For 11 crystals that contain sulfur we have calculated the band gaps with HSE06@PBE, using GPAW, and the results are collected in the following table. Before these calculations were made, the crystal structures had been relaxed with a different method, PBE. Only the mean atomic mass stands apart from the calculated values, because it is determined by the formula.

| crystal | structure | band gap (eV) | mean atomic mass (u) |
|---|---|---|---|
| Zn2CdHgS4 | P-42m | 1.880 | 71.50 |
| Na6TeSCl2 | C2 | 2.804 | 36.85 |
| CsGaS2 | C2/c | 4.036 | 66.69 |
| ZnCd3Te2S2 | Pm | 0.928 | 90.24 |
| MgS | zinc blende | 4.363 | 28.18 |
| Rh2S3 | R-3c | 1.099 | 60.40 |
| LiZnPS4 | I-4 | 3.806 | 33.08 |
| KAuS5 | Ibam | 2.587 | 56.62 |
| Zn3Se2S | P3m1 | 2.251 | 64.36 |
| MgCdTeS | P3m1 | 1.361 | 74.09 |
| Mg3Cd3TeSe2S3 | P31m | 2.192 | 65.99 |

- On the whole, crystals with a larger band gap tend to have a lower mean atomic mass, although the trend is not without exceptions.
- The tendency does not hold for CsGaS2 and Rh2S3. With a larger band gap (4.036 eV against 1.099 eV), CsGaS2 still has a higher mean atomic mass (66.69 u against 60.40 u).
- Averaging over the 4 crystals that contain cadmium, we obtain a band gap of 1.590 eV, whereas the rest of the table gives 2.992 eV.